We report the lattice parameter c and formation energy of 10 crystals of space group R-3 that contain selenium, calculated at the r2SCAN+D3(BJ) level with the unnamed code.

```
crystal     c (Å)  formation energy (eV/atom)
ScSiSe3   19.9330                      -1.229
MgPSe3    20.1700                      -0.736
MgSiSe3   17.8559                      -0.735
MgAsSe3   20.3235                      -0.617
ZnSiSe3   18.6020                      -0.450
CdPSe3    20.1908                      -0.416
NiPt2Se6  15.2210                      -0.397
Ni2PtSe6  15.0190                      -0.367
ZnGeSe3   18.7735                      -0.324
CdAsSe3   20.4113                      -0.304
```

CdAsSe3 shows the highest formation energy in the table, at -0.304 eV/atom, while ScSiSe3 shows the lowest, at -1.229 eV/atom. We find no clear connection between the lattice parameter c and the formation energy in this set.